Calculated mean nearest-neighbour distance and density for crystals of space group P-6m2

Take 11 crystals of space group P-6m2. Their mean nearest-neighbour distance and density were worked out with PBEsol in VASP, and that is what the table shows. The mean atomic mass column is different from the others, since it comes straight from the formula rather than from any calculation.

| crystal | mean atomic mass (u) | mean nearest-neighbour distance (Å) | density (g/cm³) |
|---|---|---|---|
| MgGeN2 | 31 | 2.02 | 4.719 |
| TiMo3N4 | 49 | 2.13 | 8.359 |
| NbCuAg2O4 | 55 | 2.04 | 6.932 |
| Cu3SeS2 | 56 | 2.24 | 5.335 |
| GaAg2Si2B | 59 | 2.41 | 6.078 |
| InAsS2 | 63 | 2.59 | 4.810 |
| LaNi4Au | 95 | 2.54 | 10.417 |
| TbGaAs | 101 | 2.73 | 8.060 |
| CdPb4S5 | 110 | 2.78 | 6.112 |
| Pt2SbAs | 147 | 2.68 | 12.721 |
| NiAgIr6 | 165 | 2.67 | 19.518 |

There is a tendency here: where the mean atomic mass is higher, the mean nearest-neighbour distance is usually larger too. Compare NiAgIr6 with TbGaAs. The mean atomic mass is higher for NiAgIr6 (165 u against 101 u), but the mean nearest-neighbour distance of NiAgIr6 is smaller (2.67 Å against 2.73 Å).